Density of states near the Fermi level, maximum atomic spin moment and Fermi velocity of crystals of two elements

What follows is a table of density of states near the Fermi level, maximum atomic spin moment and Fermi velocity for 15 crystals of two elements, computed with PBE in Elk. The mean atomic mass is fixed by the formula, so it is not something the calculations produced.

| crystal | DOS within 0.2 eV of the Fermi level (states/eV per atom) | max. spin moment of an atom (μB) | mean atomic mass (u) | mean Fermi velocity (×10⁵ m/s) |
|---|---|---|---|---|
| Cu3Ru (Fm-3m) | 1.12 | 1.10 | 72.93 | 1.6 |
| VSi (zinc blende) | 1.34 | 0.51 | 39.51 | 2.0 |
| FeSi (zinc blende) | 1.60 | 1.31 | 41.97 | 2.0 |
| Ni2H (R-3m) | 1.18 | 0.21 | 39.46 | 2.1 |
| CrN (rock salt) | 1.17 | 2.28 | 33.00 | 2.1 |
| FeSe (rock salt) | 1.90 | 3.00 | 67.41 | 2.4 |
| FeNi (CsCl type) | 1.58 | 2.82 | 57.27 | 2.5 |
| CoSi (CsCl type) | 0.83 | 0.60 | 43.51 | 2.5 |
| FePd (CsCl type) | 1.42 | 3.10 | 81.13 | 2.8 |
| FePt (CsCl type) | 1.35 | 3.03 | 125.46 | 3.1 |
| RuMo (CsCl type) | 2.14 | 0.21 | 98.51 | 3.3 |
| Fe2Ni (I4/mmm) | 0.81 | 2.55 | 56.79 | 3.6 |
| CoGe (CsCl type) | 0.63 | 0.80 | 65.78 | 3.7 |
| ZrCo (CsCl type) | 0.91 | 1.00 | 75.08 | 3.8 |
| CoW3 (Cu3Au type) | 1.15 | 0.00 | 152.61 | 4.6 |

The maximum atomic spin moment is largest for FePd (3.10 μB) and smallest for CoW3 (0.00 μB). In this table the maximum atomic spin moment and the density of states near the Fermi level show no clear relation to each other.